Table of Poisson's ratio, Debye temperature, mean nearest-neighbour distance and longitudinal speed of sound for crystals of space group P-43m

Using GPAW 26.7.0 and PBEsol, the Poisson's ratio, Debye temperature, mean nearest-neighbour distance and longitudinal speed of sound were calculated for 18 crystals of space group P-43m, as listed in the table below.

```
crystal      Poisson's ratio  elastic Debye temperature (K)  mean nearest-neighbour distance (Å)  longitudinal speed of sound (km/s)
Mg3CdO4                 0.36                            433                                2.012                               6.411
Al4As3P                 0.27                            409                                2.417                               6.206
Hf4Ni4Ge3Sn             0.26                            373                                2.524                               5.064
NaLi7Se4                0.23                            347                                2.609                               4.736
AlIn3P4                 0.29                            330                                2.444                               5.277
Y3ScNi4Bi4              0.25                            300                                2.722                               4.329
SiGe4Sn3                0.25                            288                                2.520                               4.486
Al3GaSb4                0.27                            275                                2.657                               4.529
Li4Mg4Bi3As             0.22                            264                                2.795                               3.871
ZnCd3S4                 0.36                            247                                2.405                               4.447
Ga3InSb4                0.28                            230                                2.677                               3.873
BeHg3S4                 0.35                            215                                2.288                               3.761
K4SnS4                  0.29                            207                                2.753                               3.561
NbAg3S4                 0.29                            206                                2.397                               3.387
Li3NbS4                 0.27                            205                                2.360                               3.317
ZnCd3Se4                0.35                            202                                2.521                               3.770
ZnCd3Te4                0.33                            175                                2.701                               3.353
Rb4SnS4                 0.29                            162                                2.816                               2.887
```

Looking at the Debye temperature, Rb4SnS4 is at the low end of the table with 162 K and Mg3CdO4 at the high end with 433 K. The Debye temperature mostly rises along with the longitudinal speed of sound.

Al3GaSb4 does not fit this tendency. Its longitudinal speed of sound is higher than that of Y3ScNi4Bi4 (4.529 km/s against 4.329 km/s), yet its Debye temperature is lower (275 K against 300 K). In the series ZnCd3S4 247 K, ZnCd3Se4 202 K, ZnCd3Te4 175 K, only one element changes, moving down its group, and the Debye temperature goes down at every step.